Calculated density and mean nearest-neighbour distance of crystals that contain tellurium

Using UPET with PET-OMAD-S, the density and mean nearest-neighbour distance were calculated for 13 crystals that contain tellurium, and the table below gives the values. The mean atomic mass follows from the chemical formula alone and is not a result of the calculations.

```
crystal,density (g/cm³),mean atomic mass (u),mean nearest-neighbour distance (Å)
Mg2Zn2Te3Se (Pm),4.60,80,2.6046
CrWMoTeO12 (P4),5.25,41,1.8151
ZnBeTeSe (P222_1),5.26,70,2.3664
Zn5Te3S2 (R3m),5.27,77,2.4432
CdCu2SnTeSe3 (Ama2),5.92,90,2.4664
Zn4SnTe4Se (Cm),6.16,97,2.6155
Ge2TeSe (R-3m),6.20,88,2.8350
SrPbTe2 (P4/mmm),6.55,138,3.2660
La3PbTe4 (Pm-3m),7.17,142,3.2027
Pb2TeS (Pm),7.69,144,2.8893
CoCuTe4 (P2_1/c),8.10,105,2.5714
HfTe2 (Fd-3m),8.17,145,2.8687
Pb4Te2SeS (Cm),8.37,149,2.9612
```

The mean nearest-neighbour distance spans from 1.8151 Å for CrWMoTeO12 up to 3.2660 Å for SrPbTe2. In most cases, a crystal with a higher mean atomic mass also has a larger mean nearest-neighbour distance.

For CoCuTe4 and Ge2TeSe the tendency does not hold. With 105 u, the mean atomic mass of CoCuTe4 is higher than the 88 u of Ge2TeSe, yet its mean nearest-neighbour distance, 2.5714 Å, is smaller than 2.8350 Å. Another counterexample is provided by HfTe2 and SrPbTe2. With 145 u, HfTe2 has a higher mean atomic mass than SrPbTe2, which has 138 u, but the mean nearest-neighbour distance of HfTe2, 2.8687 Å, is smaller than that of SrPbTe2, 3.2660 Å.

It should be kept in mind that such calculations say nothing about whether every one of these crystals can be made. Some exist only on paper.